For 10 point defects in crystals that contain tellurium, the defect formation energy and gap between filled and empty levels were calculated at the rVV10 level using Quantum ESPRESSO. The results are collected in the following table.

| crystal | crystal structure | defect | defect formation energy (eV) | gap between filled and empty levels (eV) |
|---|---|---|---|---|
| Ge4TeSe2S | Pm | S-on-Se antisite (site 1 of 2), cell of 32 atoms | -0.28 | 0.701 |
| Sc2Ge2Te5 | P-3m1 | Te vacancy (next to 3 Ge and 3 Sc), cell of 35 atoms | 2.27 | 0.428 |
| WMoTe4 | C2/m | Te vacancy (site 1 of 4), cell of 23 atoms | 2.63 | 0.349 |
| WMoTe2Se2 | P-6m2 | Se vacancy, cell of 23 atoms | 3.46 | 0.248 |
| GeSb2Te2Se2 | – | Se vacancy (next to 3 Sb), sheet, cell of 27 atoms | 1.61 | 0.241 |
| ScGe2SbTe5 | P3m1 | Sc vacancy, cell of 35 atoms | 4.06 | 0.000 |
| MoTe2 | P6_3/mmc | H interstitial, cell of 25 atoms | 0.57 | 0.000 |
| Ge2Sb2Te5 | P-3m1 | Te vacancy (next to 3 Ge and 3 Sb), cell of 35 atoms | 1.85 | 0.000 |
| WMo3Te4S4 | P3m1 | W-on-Mo antisite (site 2 of 3), cell of 36 atoms | 0.23 | 0.000 |
| GeBi2Sb2Te7 | P3m1 | Te-on-Bi antisite (site 2 of 2), cell of 36 atoms | 1.24 | 0.000 |

Within this set, the gap between filled and empty levels does not follow the defect formation energy in any clear way. The mean gap between filled and empty levels is 0.397 eV over the 3 crystals that contain selenium and 0.111 eV over the rest.